Fermi velocities of crystals of two elements

Using Quantum ESPRESSO 7.5 at the WC level, we calculated the Fermi velocities of 8 crystals of two elements. The values are listed below. Each crystal structure was first relaxed with PBEsol, and the calculations were then performed on the relaxed structures. The mean atomic mass is not a result of the calculations. It follows directly from the chemical formula.

| crystal | structure | mean atomic mass (u) | mean Fermi velocity (×10⁵ m/s) |
|---|---|---|---|
| MnTe | wurtzite | 91.27 | 1.4 |
| CoAg2 | fluorite | 91.56 | 1.5 |
| Ni3Pd | Cmmm | 70.62 | 2.4 |
| Fe3Ni | Cu3Au type | 56.56 | 2.6 |
| TiSi | NiAs type | 37.98 | 2.9 |
| CoCu | Cmmm | 61.24 | 3.4 |
| TiCu | P4/nmm | 55.71 | 3.8 |
| TaNb | P4/nmm | 136.93 | 5.2 |

No clear trend links the mean atomic mass to the Fermi velocity in these results. The Fermi velocity ranges from 1.4 ×10⁵ m/s for MnTe to 5.2 ×10⁵ m/s for TaNb.